## Formation energy, density and mean nearest-neighbour distance of crystals that contain tellurium: calculated values

In the table that follows, 14 crystals that contain tellurium are listed together with their formation energy, density and mean nearest-neighbour distance. These values were not measured but calculated, with PBEsol in GPAW 26.7.0.

```
crystal          structure  formation energy (eV/atom)  density (g/cm³)  mean nearest-neighbour distance (Å)
LiYTeO                P3m1                     -1.8587            4.788                                 2.17
HgZnTe2                 Cm                     -0.2757            7.001                                 2.67
Al3Ga2InTe6             Cm                     -0.2552            6.031                                 2.86
Na2Ag2TeSe          P4/nmm                     -0.5480            5.646                                 2.87
LaGaTe2H2             Pmm2                     -0.3812            6.352                                 2.38
Cs2Te         antifluorite                     -1.0303            3.849                                 3.81
MgZnCd2Te4             I-4                     -0.4896            5.330                                 2.69
Hg4TeSe2S             P3m1                     -0.1906            7.890                                 2.64
Ga2In6Te6SeS            P1                     -0.2958            6.692                                 2.88
BiTeS                 C2/m                     -0.2366            6.912                                 2.75
Cu3SbTe4             I-42m                     -0.0245            6.295                                 2.57
ScAgTe2                R3m                     -0.7675            6.055                                 2.75
AlGaAg2Te4             I-4                     -0.2645            5.737                                 2.66
Ga2Te3                  Cc                     -0.2825            5.698                                 2.61
```

- The values of the density spanned the range between Cs2Te, with 3.849 g/cm³, and Hg4TeSe2S, with 7.890 g/cm³.
- The density and the formation energy went largely together: a higher density usually came with a higher formation energy.
- This did not hold for HgZnTe2 and Cu3SbTe4. The density of HgZnTe2 was higher (7.001 g/cm³ against 6.295 g/cm³), while its formation energy was lower (-0.2757 eV/atom against -0.0245 eV/atom).

Whether every one of these crystals could be made was not settled by such calculations. Some were known only on paper.